Table of defect formation energy, maximum shift of a host atom and outward shift of the neighbours for point defects in crystals that contain vanadium

Below are calculated defect formation energy, maximum shift of a host atom and outward shift of the neighbours for 10 point defects in crystals that contain vanadium. The values come from PET-OMat-S calculations run in UPET.

| crystal | crystal structure | defect | defect formation energy (eV) | max. shift of a host atom (Å) | mean outward shift of neighbours (Å) |
|---|---|---|---|---|---|
| V3Mn3Ga2N2 | P-4m2 | Mn-on-Ga antisite (next to 4 Mn and 8 V), cell of 40 atoms | 0.4 | 0.31 | -0.11 |
| V2Mo8Si3Ge3 | C2 | Mo vacancy (9-fold site), cell of 31 atoms | 1.2 | 0.24 | -0.06 |
| TiVGe4 | F222 | Ti vacancy, cell of 35 atoms | 2.7 | 0.14 | -0.06 |
| VW4Si7Ge3 | Cm | Si vacancy (site 4 of 7), cell of 29 atoms | 2.4 | 0.12 | 0.00 |
| TiNb2VN4 | P-3m1 | V vacancy, cell of 31 atoms | 2.8 | 0.11 | 0.07 |
| TaVC2 | R-3m | Ta vacancy, cell of 27 atoms | 3.8 | 0.11 | 0.01 |
| V3CN2 | P-3m1 | C vacancy, cell of 23 atoms | -0.3 | 0.10 | 0.09 |
| VNiSi | half-Heusler | Ni-on-Si antisite, cell of 24 atoms | 1.0 | 0.09 | 0.09 |
| NbVC2 | P-6m2 | Nb-on-V antisite, cell of 36 atoms | 0.2 | 0.07 | 0.07 |
| VMoB4 | Pmmm | V-on-Mo antisite, cell of 24 atoms | -1.3 | 0.03 | -0.03 |

Crystals with a larger maximum shift of a host atom tend to have a smaller outward shift of the neighbours. Compare the V vacancy in TiNb2VN4 and the V-on-Mo antisite in VMoB4: maximum shift of a host atom 0.11 Å and 0.03 Å, outward shift of the neighbours 0.07 Å and -0.03 Å. Despite the larger maximum shift of a host atom, the V vacancy in TiNb2VN4 has the larger outward shift of the neighbours. The maximum shift of a host atom ranges from 0.03 Å for the V-on-Mo antisite in VMoB4 to 0.31 Å for the Mn-on-Ga antisite in V3Mn3Ga2N2. Defect energies are for neutral defects, with atoms exchanged against the pure elements.